Calculations with PBEsol in VASP provided the change in volume per atom, maximum gap near the Fermi level and distance to the site's neighbours of the 9 point defects in crystals that contain tin listed here.

```
crystal,crystal structure,defect,change in volume (%),max. gap near the Fermi level (eV),mean distance to neighbours (Å)
GeSn3O8,P2,"Sb-doped, cell of 24 atoms",1.9,0.773,2.0299
CdSnO3,C2/m,25% Sb,2.4,0.512,2.0594
SnSiO4,Cmmm,"Bi-doped, +1% biaxial strain in the (001) plane, cell of 24 atoms",2.0,0.953,2.1612
Cd2SnO4,Pbam,"Zn-doped, cell of 28 atoms",-1.8,0.449,2.2217
SiGe4SnN8,Pm,12.5% S,10.9,0.850,2.3735
Si4Ge5Sn,Cm,"Al-doped, cell of 30 atoms",0.6,0.230,2.4590
GeSnTeSe,R3m,"S-doped, cell of 28 atoms",-1.7,0.304,2.5179
TiSn3S8,R-3m,6.25% I,3.5,0.298,2.9802
Rb2SnCl6,Fm-3m,"Ba-doped, cell of 36 atoms",-1.7,2.168,3.4031
```

The maximum gap near the Fermi level does not follow the distance to the site's neighbours in any clear way here. The largest maximum gap near the Fermi level belongs to Ba-doped Rb2SnCl6 (2.168 eV). The smallest belongs to Al-doped Si4Ge5Sn (0.230 eV).